Computed minimum direct gap and electron affinity of films with (010) faces that contain phosphorus

Below are HSE06 values of minimum direct gap and electron affinity for 8 films with (010) faces that contain phosphorus, obtained with VASP. Structures were relaxed beforehand with PBE.

```
crystal          crystal structure    film  minimum direct gap (eV)  electron affinity (eV)
Ga3As2P(010)                  Imm2   6.0 Å                    1.573                    4.49
Al5SbAs3P(010)                Imm2   6.1 Å                    0.881                    4.91
P2Te3(010)                    Pnma   5.8 Å                    0.754                    4.53
Al4SbAsP2(010)                  Cm   8.1 Å                    2.003                    4.01
In3AsP2(010)                  Imm2  19.2 Å                    1.258                    4.14
MgSiP2(010)                 Pna2_1   8.1 Å                    2.412                    3.78
Al2GaAs2P(010)                Imm2  12.0 Å                    2.344                    3.95
Al4InAs2P3(010)                 Cm   4.0 Å                    2.912                    3.40
```

Among these crystals, Al5SbAs3P(010) shows the largest electron affinity and Al4InAs2P3(010) the smallest, with 4.91 eV and 3.40 eV. Crystals with a larger electron affinity mostly have a smaller minimum direct gap. An exception is Ga3As2P(010): its electron affinity is larger than that of In3AsP2(010) (4.49 eV against 4.14 eV), yet its minimum direct gap is larger (1.573 eV against 1.258 eV).